For 12 crystals that contain magnesium, the table gives the band gap and volume per atom as we calculate them with PBE, using GPAW. Unlike the other columns, the mean atomic mass follows directly from the formula.

```
crystal,structure,mean atomic mass (u),band gap (eV),volume per atom (Å³)
MgO,P6_3/mmc,20.2,3.29,11.4
MgO,P4_2/mnm,20.2,3.39,12.8
MgSe,NiAs type,51.6,2.27,20.9
LaMg2Ag,Heusler,73.8,0.00,24.1
Mg3In3SiGe,Pm,64.8,0.00,23.3
Mg4SiSn3P8,P3m1,45.6,0.00,24.6
MgInNi2,Heusler,64.1,0.00,14.8
Mg6SiO8,P6_3mc,20.1,0.88,14.8
Mg10GaBi,C2,43.5,0.00,23.0
MgAl,Fd-3m,25.6,0.00,19.5
MgAl,P4/mmm,25.6,0.00,19.2
Mg4SiSn3As8,P3m1,67.6,0.00,27.6
```

The volume per atom ranges from 11.4 Å³ for MgO (P6_3/mmc) to 27.6 Å³ for Mg4SiSn3As8. The mean atomic mass tends to rise with the volume per atom: where the volume per atom is larger, the mean atomic mass is mostly higher too.

Mg10GaBi and MgInNi2 go against this tendency: Mg10GaBi has the larger volume per atom (23.0 Å³ against 14.8 Å³), yet its mean atomic mass is lower, 43.5 u against 64.1 u. A second exception involves Mg4SiSn3P8 and Mg3In3SiGe: Mg4SiSn3P8 has the larger volume per atom (24.6 Å³ against 23.3 Å³), yet its mean atomic mass is lower than that of Mg3In3SiGe (45.6 u against 64.8 u). For the remaining crystals the mean volume per atom is 21.9 Å³, while for the 3 that contain oxygen it is 13.0 Å³.

With PBE, calculated band gaps tend to fall below measured values. Calculations of this kind do not show whether all of these crystals can be made, and some exist only on paper.